Below are the band gap, elastic constant C44 and transverse speed of sound of 10 crystals that contain antimony. These were computed, not measured. We used PBEsol as run in VASP.

```
crystal            band gap (eV)  C44 (GPa)  transverse speed of sound (km/s)
PdSbS (P2_13)               0.00         32                               2.3
AuSb2 (Pa-3)                0.00         24                               1.7
In2BSb2As (I-4m2)           0.00         36                               2.1
SrAuSb (P6_3/mmc)           0.00         24                               1.9
Na3Sb (P6_3/mmc)            0.43          9                               2.2
YbMg2Sb2 (P-3m1)            0.55         33                               2.3
CoSbS (P2_13)               0.50         80                               3.5
LaAgSb2 (P4/nmm)            0.00         39                               2.1
InBSb2 (P3m1)               0.00         21                               1.9
In4Sb2AsP (R3m)             0.00         20                               2.0
```

A higher transverse speed of sound generally went with a larger band gap. This was a tendency, not a strict rule. Compare PdSbS with Na3Sb. The transverse speed of sound of PdSbS was 2.3 km/s, that of Na3Sb was 2.2 km/s. The band gap came to 0.00 eV and 0.43 eV. So the band gap of PdSbS was smaller, against the tendency. The transverse speed of sound was highest for CoSbS (3.5 km/s) and lowest for AuSb2 (1.7 km/s).